A table of computed defect formation energy, density of states near the Fermi level and outward shift of the neighbours for point defects in crystals that contain lead

We calculated the defect formation energy, density of states near the Fermi level and outward shift of the neighbours of 9 point defects in crystals that contain lead with PBEsol. The runs were done in the unnamed code. The table below collects the results.

\begin{tabular}{lrrrrr}
\hline
crystal & crystal structure & defect & defect formation energy (eV) & DOS within 0.4 eV of the Fermi level (states/eV per atom) & mean outward shift of neighbours (Å) \\
\hline
Ag5Pb2O6 & P-31m & Pb-on-Ag antisite (3-fold site), cell of 26 atoms & -0.672 & 0.170 & -0.04 \\
Si5GeSnPb & Cm & Sn vacancy, cell of 31 atoms & 1.451 & 0.270 & -0.50 \\
Ba2RuPbO6 & I4/m & O vacancy (6-fold site), cell of 29 atoms & 2.022 & 0.274 & 0.01 \\
Ca3La3Pb2 & R-3m & Pb vacancy (site 2 of 2), cell of 31 atoms & 3.258 & 0.967 & 0.07 \\
Na4AuPd3Pb4 & C222 & Na vacancy, cell of 23 atoms & 0.737 & 0.383 & -0.07 \\
Ti4HgPbC2 & P-6m2 & Hg-on-Pb antisite, cell of 32 atoms & -0.387 & 0.507 & -0.01 \\
Ge7Pb & Pmm2 & Pb-on-Ge antisite (site 4 of 5), cell of 32 atoms & 0.828 & 0.119 & 0.18 \\
Ba2ScPbO6 & Fm-3m & Ba vacancy, cell of 29 atoms & 9.458 & 0.891 & 0.11 \\
LaPb3 & P4/mmm & La vacancy, +1\% biaxial strain in the (001) plane, cell of 31 atoms & 2.425 & 0.571 & -0.11 \\
\hline
\end{tabular}

We observe a positive trend between the density of states near the Fermi level and the defect formation energy. Exceptions may occur. The Hg-on-Pb antisite in Ti4HgPbC2 and the Sn vacancy in Si5GeSnPb form an exception. The Hg-on-Pb antisite in Ti4HgPbC2 leads in density of states near the Fermi level, with 0.507 states/eV per atom against 0.270 states/eV per atom. Its defect formation energy is lower nonetheless, with -0.387 eV against 1.451 eV. Defect energies are for neutral defects. Atoms are exchanged with the pure elements.